# Calculated electron mean free path at 300 K and density of states near the Fermi level, crystals of two elements

I computed electron mean free path at 300 K and density of states near the Fermi level for 15 crystals of two elements with r2SCAN, using the unnamed plane-wave code. The results are in the table.

| crystal | structure | electron mean free path at 300 K (nm) | DOS within 0.2 eV of the Fermi level (states/eV per atom) |
|---|---|---|---|
| VGe | P2_13 | 5.14 | 0.5 |
| V5Ru | Cmmm | 4.79 | 1.0 |
| TiMo3 | Immm | 11.10 | 0.6 |
| MoGe | WC type | 14.03 | 0.4 |
| PdTe2 | CdI2 type | 6.76 | 0.5 |
| W5Mo3 | P4/mmm | 16.23 | 0.4 |
| InAu3 | Pmm2 | 8.43 | 0.3 |
| AlAg5 | P-62m | 23.80 | 0.3 |
| LaMg2 | cubic Laves | 3.81 | 0.8 |
| Zr3N | P6_322 | 7.16 | 0.5 |
| ZnPd | P4/mmm | 30.52 | 0.2 |
| KAu2 | P6/mmm | 18.93 | 0.2 |
| LiLu | CsCl type | 6.76 | 0.9 |
| Al7Ir | Cmmm | 8.98 | 0.3 |
| TaMo2 | CdI2 type | 17.82 | 0.5 |

The electron mean free path at 300 K is longest for ZnPd, with 30.52 nm, and shortest for LaMg2, with 3.81 nm. Crystals with a longer electron mean free path at 300 K mostly have a lower density of states near the Fermi level. One exception: TaMo2 has a longer electron mean free path at 300 K than InAu3, 17.82 nm against 8.43 nm, but its density of states near the Fermi level is higher, 0.5 states/eV per atom against 0.3 states/eV per atom. The tendency fails likewise for TiMo3 and VGe. Of the two, TiMo3 has the longer electron mean free path at 300 K (11.10 nm versus 5.14 nm), but its density of states near the Fermi level is higher, at 0.6 states/eV per atom versus 0.5 states/eV per atom.